The following table contains calculated values: the density of states near the Fermi level and work function of 14 films that contain copper, obtained with revPBE in SIESTA 5.4.2. Before the present calculations, all structures were relaxed with PBEsol.

```
crystal         crystal structure                     film  DOS within 0.2 eV of the Fermi level (states/eV per atom)  work function (eV)
Ni2CuSi3(111)                   –  12 Å, Cu at the surface                                                      0.317                3.69
CoCu3Ag(010)                 Imm2                    7.2 Å                                                      0.830                4.08
Al4CuRh(100)                 I422                    6.0 Å                                                      0.629                4.05
NiCu(100)                    C2/m                    8.1 Å                                                      1.150                4.87
MgCu3(11-20)                 R-3m                    6.8 Å                                                      0.334                3.38
Cu2AgSn(100)               Pmn2_1                    6.7 Å                                                      0.369                4.33
CoCuPt2(110)                 Pmmm                    4.3 Å                                                      1.062                5.03
In4CuAg(100)                 I422                    6.8 Å                                                      0.385                3.83
Al2CuIr(10-10)             P6_3mc                   10.8 Å                                                      0.337                3.71
Cu2NCl(100)                    C2                    7.1 Å                                                      0.460                5.34
HfCuGe(001)                I4/mmm                   13.3 Å                                                      0.418                2.99
CoCu2(110)                 I4/mmm                    6.9 Å                                                      0.816                4.25
AlCu(10-10)                  R-3m                    4.0 Å                                                      0.453                4.16
Ca2CuO3(010)                 Immm                    5.7 Å                                                      0.359                3.21
```

On the whole, the crystals with the higher density of states near the Fermi level are also those with the larger work function. Al4CuRh(100) and Cu2AgSn(100) form an exception: with density of states near the Fermi level values of 0.629 states/eV per atom and 0.369 states/eV per atom, the work function of Al4CuRh(100) (4.05 eV) is smaller than that of Cu2AgSn(100) (4.33 eV). Likewise, HfCuGe(001) has a higher density of states near the Fermi level than Al2CuIr(10-10), 0.418 states/eV per atom as opposed to 0.337 states/eV per atom, but its work function of 2.99 eV is smaller than that of Al2CuIr(10-10), which is 3.71 eV. The density of states near the Fermi level is highest for NiCu(100), at 1.150 states/eV per atom, and lowest for Ni2CuSi3(111), at 0.317 states/eV per atom. Cu2NCl(100) and AlCu(10-10) have nearly the same density of states near the Fermi level (0.460 states/eV per atom and 0.453 states/eV per atom) but clearly different work functions: 5.34 eV and 4.16 eV.